## A table of point defects in crystals that contain silicon with their substitution energy and change in volume per atom

Each row is one of 10 point defects in crystals that contain silicon. The substitution energy and change in volume per atom come from calculations with PET-OMat-S. The program was UPET.

| crystal | crystal structure | defect | substitution energy (eV) | change in volume (%) |
|---|---|---|---|---|
| SiSn3C4 | P-43m | P-doped, cell of 32 atoms | -0.552 | -3.38 |
| CdAg2SiS4 | Pmn2_1 | Cu-doped, cell of 32 atoms | 1.049 | -2.46 |
| Fe5SiB2 | I4/mcm | Co-doped, cell of 32 atoms | 0.067 | -0.11 |
| Si3Ge4 | Imm2 | P-doped, cell of 28 atoms | 0.268 | 0.00 |
| BaSi2 | P4_332 | Ge-doped, cell of 48 atoms | -0.178 | 0.35 |
| ZrSi2 | Fddd | Ge-doped, cell of 36 atoms | 0.032 | 0.41 |
| ZrHfTi2Si4 | P-1 | Ga-doped, cell of 32 atoms | 0.456 | 0.61 |
| Mg2SiSnN4 | I-4 | Ge-doped, cell of 32 atoms | 2.326 | 1.34 |
| Co4Si3Ge | R3 | Zn-doped, cell of 32 atoms | 2.232 | 1.88 |
| Mg4SiGe | P4/mmm | Bi-doped, cell of 24 atoms | 1.771 | 3.33 |

The substitution energy ranges from -0.552 eV for P-doped SiSn3C4 to 2.326 eV for Ge-doped Mg2SiSnN4. Here change in volume per atom and substitution energy mostly rise together. A larger change in volume per atom usually comes with a higher substitution energy. Ge-doped ZrSi2 and Cu-doped CdAg2SiS4 break the pattern. With 0.41 % against -2.46 %, Ge-doped ZrSi2 has the larger change in volume per atom. Its substitution energy of 0.032 eV is lower than the 1.049 eV of Cu-doped CdAg2SiS4. Ge-doped BaSi2 and Co-doped Fe5SiB2 also break the pattern. Ge-doped BaSi2 has the larger change in volume per atom, at 0.35 % against -0.11 %. Yet its substitution energy is lower: -0.178 eV against 0.067 eV. 3 crystals in the table contain germanium. Their mean substitution energy is 1.424 eV. The rest average 0.457 eV. These are neutral defects. The pure elements serve as the source and sink of atoms for their energies.